# Calculated formation energy and lattice parameter a of crystals of space group P-4m2 that contain selenium

We calculated the formation energy and lattice parameter a of 8 crystals of space group P-4m2 that contain selenium with r2SCAN in the unnamed code. The results are collected in the table. The column with the mean atomic mass follows from the formula alone.

| crystal | mean atomic mass (u) | formation energy (eV/atom) | a (Å) |
|---|---|---|---|
| LiAl3As2Se2 | 49 | -0.9353 | 3.9728 |
| Ga3CuAs2Se2 | 73 | -0.5057 | 3.9795 |
| Ga3AuAs2Se2 | 89 | -0.4015 | 4.0094 |
| Sr2CdSe2F2 | 69 | -2.7060 | 4.0853 |
| Cd2SeO | 80 | -0.9117 | 4.1445 |
| In3AgAs2Se2 | 95 | -0.4552 | 4.2894 |
| Ba2CdSe2F2 | 83 | -2.7044 | 4.2902 |
| HfTiSe4 | 90 | -1.0330 | 4.5256 |

As a tendency, the lattice parameter a is larger for the crystals with a higher mean atomic mass. Ga3AuAs2Se2 does not follow this tendency: its mean atomic mass is higher than that of Cd2SeO (89 u compared with 80 u), yet its lattice parameter a is smaller (4.0094 Å compared with 4.1445 Å). Of the crystals in the table, 4 contain arsenic. Their mean lattice parameter a is 4.0628 Å, while the others average 4.2614 Å. HfTiSe4 shows the largest lattice parameter a in the table, 4.5256 Å, while LiAl3As2Se2 shows the smallest, 3.9728 Å.